## Minimum direct gap and density of crystals that contain caesium, calculated values

The table lists the minimum direct gap and density of 10 crystals that contain caesium, calculated with r2SCAN in VASP 6.6.1.

| crystal | structure | minimum direct gap (eV) | density (g/cm³) |
|---|---|---|---|
| CsNa2CuTe2 | P4mm | 0.95 | 3.676 |
| CsCaI3 | Cmcm | 4.05 | 4.095 |
| Cs2O | rutile | 0.72 | 4.386 |
| CsNa2CuS2 | P4mm | 0.97 | 2.978 |
| CsScTl2F6 | I4/m | 4.61 | 5.770 |
| CsAsI4 | Cmmm | 1.20 | 3.932 |
| Cs3AuTe | P6_3/mmc | 2.32 | 3.778 |
| CsClO4 | F-43m | 6.32 | 3.171 |
| Cs2LiYCl6 | Fm-3m | 5.49 | 3.316 |
| CsCu2Cl3 | Cmcm | 2.31 | 3.859 |

The density and the minimum direct gap of these crystals do not appear to be related in any systematic way. Among the crystals listed, CsScTl2F6 has the highest density (5.770 g/cm³) and CsNa2CuS2 the lowest (2.978 g/cm³).